**The longitudinal speed of sound and transverse speed of sound of crystals of space group P1 that contain sulfur**

MACE was used with MACE-MPA-0 to calculate the longitudinal speed of sound and transverse speed of sound of 11 crystals of space group P1 that contain sulfur. The table gives the results. The mean atomic mass was worked out from the formula. The calculations did not produce it.

| crystal | mean atomic mass (u) | longitudinal speed of sound (km/s) | transverse speed of sound (km/s) |
|---|---|---|---|
| NaAg3Ge2S6 | 57 | 3.7 | 1.640 |
| La8Se7SO4 | 88 | 4.2 | 2.187 |
| Si2SnS3O3 | 35 | 4.3 | 2.468 |
| ZrHf3Te2S2O4 | 84 | 4.4 | 2.013 |
| La8Se3S5O4 | 79 | 4.4 | 2.332 |
| SiGeSO3 | 30 | 4.7 | 2.897 |
| Mg4Se3S5 | 41 | 4.7 | 2.325 |
| Zr3HfTe2S2O4 | 70 | 4.8 | 2.240 |
| MgTiS3 | 34 | 5.1 | 3.146 |
| AlInSO2 | 41 | 5.2 | 2.922 |
| BPS3O | 26 | 5.7 | 3.445 |

Where the mean atomic mass is higher, the transverse speed of sound is mostly lower. La8Se7SO4 and NaAg3Ge2S6 break the tendency. With 88 u, the mean atomic mass of La8Se7SO4 is higher than the 57 u of NaAg3Ge2S6. Its transverse speed of sound, 2.187 km/s, is higher than the 1.640 km/s of NaAg3Ge2S6.